# Table of electron affinity and band gap: films with (11-20) faces

This table holds electron affinity and band gap of 16 films with (11-20) faces. Each value is an r2SCAN result from VASP.

```
crystal             crystal structure    film  electron affinity (eV)  band gap (eV)
CsCd4P3(11-20)                   R-3m   4.3 Å                    1.99           1.37
ZnSiN2(11-20)                    P3m1   6.1 Å                    3.83           1.65
CdPbSeS(11-20)                   P3m1   8.1 Å                    3.84           1.75
B2PN(11-20)                       R3m  10.1 Å                    4.68           0.21
Al2GaAs3(11-20)                  P3m1  10.1 Å                    4.34           1.12
B5Sb2AsP2(11-20)                  R3m   6.9 Å                    4.70           0.56
MgZnO2(11-20)                   P-6m2   3.5 Å                    2.99           1.95
YTlS2(11-20)                     R-3m   7.9 Å                    2.79           2.17
Ga3InSb2As2(11-20)               P3m1  10.7 Å                    4.02           0.87
CdPbTeSe(11-20)                   R3m   8.5 Å                    3.75           1.33
ZnHgSe2(11-20)                    R3m   4.1 Å                    3.89           1.98
GeSn4Te4Se(11-20)                 R3m   6.5 Å                    4.14           0.66
Al2InSb3(11-20)                  P3m1   6.7 Å                    4.68           0.37
MgPbTeSe(11-20)                   R3m   8.5 Å                    3.36           1.91
Al3AsPN(11-20)                   P3m1   3.7 Å                    3.67           2.08
ScAlO3(11-20)                     R3c   5.1 Å                    2.59           4.11
```

B5Sb2AsP2(11-20) has the largest electron affinity in the table, 4.70 eV. CsCd4P3(11-20) has the smallest, 1.99 eV. Sorting by band gap brings out an inverse trend. A larger band gap generally means a smaller electron affinity. ZnHgSe2(11-20) and CsCd4P3(11-20) go against this. ZnHgSe2(11-20) has the larger band gap (1.98 eV against 1.37 eV), yet its electron affinity is larger: 3.89 eV against 1.99 eV. Averaged over the 3 crystals that contain antimony, the electron affinity comes to 4.47 eV. Over the others it comes to 3.53 eV.